### Calculated volume per atom and bulk modulus of crystals that contain yttrium

The volume per atom and bulk modulus shown below were computed for 16 crystals that contain yttrium using r2SCAN in GPAW 26.7.0. The mean atomic mass simply reflects the formula of each crystal and is not a calculated result.

```
crystal               volume per atom (Å³)  mean atomic mass (u)  bulk modulus (GPa)
Cs2NaYCl6 (Fm-3m)                   30.919                 59.04                  22
Rb2NaYCl6 (Fm-3m)                   29.933                 49.55                  23
YZn (R-3m)                          25.142                 77.14                  55
YTl3 (Cu3Au type)                   26.275                175.51                  56
Y4As2Se3 (P-6m2)                    27.714                 82.49                  60
YCd (CsCl type)                     25.988                100.66                  62
YSb (rock salt)                     29.860                105.33                  64
YZn (CsCl type)                     22.572                 77.14                  66
Y4As2S3 (P-6m2)                     25.533                 66.85                  69
YAg (CsCl type)                     23.836                 98.39                  72
Y3TlC (Pm-3m)                       23.596                 96.62                  84
YAl2 (cubic Laves)                  20.171                 47.62                  86
YPdBi (half-Heusler)                24.925                134.77                  87
YPdSb (half-Heusler)                23.699                105.70                  96
YNiSb (half-Heusler)                21.095                 89.79                  98
YIr (CsCl type)                     19.916                140.56                 139
```

A larger volume per atom generally goes along with a lower bulk modulus in this set. Not every pair follows this pattern. Although YSb has a larger volume per atom than YZn (R-3m), 29.860 Å³ versus 25.142 Å³, its bulk modulus of 64 GPa is higher than that of YZn (R-3m), which is 55 GPa. The comparison of YPdBi with YZn (CsCl type) gives a further case of this kind. With a volume per atom of 24.925 Å³, YPdBi lies above YZn (CsCl type) at 22.572 Å³, and still its bulk modulus (87 GPa) is higher than that of YZn (CsCl type) (66 GPa). In terms of bulk modulus, the table spans from Cs2NaYCl6, at 22 GPa, up to YIr, at 139 GPa.